Comparing Debye temperature, volume per atom and shear modulus among crystals that contain strontium

For 8 crystals that contain strontium, the Debye temperature, volume per atom and shear modulus were computed with SevenNet-l3i5. The program used was SevenNet 0.13.0. The table summarises the results. We should point out that the mean atomic mass is simply obtained from the formula and was not calculated.

```
crystal     structure  elastic Debye temperature (K)  volume per atom (Å³)  mean atomic mass (u)  shear modulus (GPa)
Sr2TiGeO6       Fm-3m                          621.0                  11.8                 39.17                100.8
BaSrZr2O6      P4/mmm                          527.2                  15.1                 50.34                 85.8
Sr3FeWO7         I4mm                          418.8                  14.3                 51.21                 55.8
Sr2ZrHfO6        Pmm2                          443.6                  14.6                 54.09                 65.4
SrRu2PbO6      Pmn2_1                          371.4                  12.7                 59.30                 51.9
Ba2SrHf3O9      P-3m1                          474.1                  14.6                 69.45                 97.1
BaSrCuP2       Cmc2_1                          242.0                  27.3                 70.09                 20.6
SrHg        CsCl type                          149.6                  32.5                144.11                 15.3
```

The table suggests a connection between shear modulus and Debye temperature. Crystals with a higher shear modulus usually show a higher Debye temperature as well. Not every crystal fits this picture. For Ba2SrHf3O9 the shear modulus is 97.1 GPa, which is higher than the 85.8 GPa of BaSrZr2O6, but for BaSrZr2O6 the Debye temperature is 527.2 K, and that of Ba2SrHf3O9, 474.1 K, is lower. Among these crystals, the Debye temperature is highest for Sr2TiGeO6 and lowest for SrHg, with values of 621.0 K and 149.6 K respectively.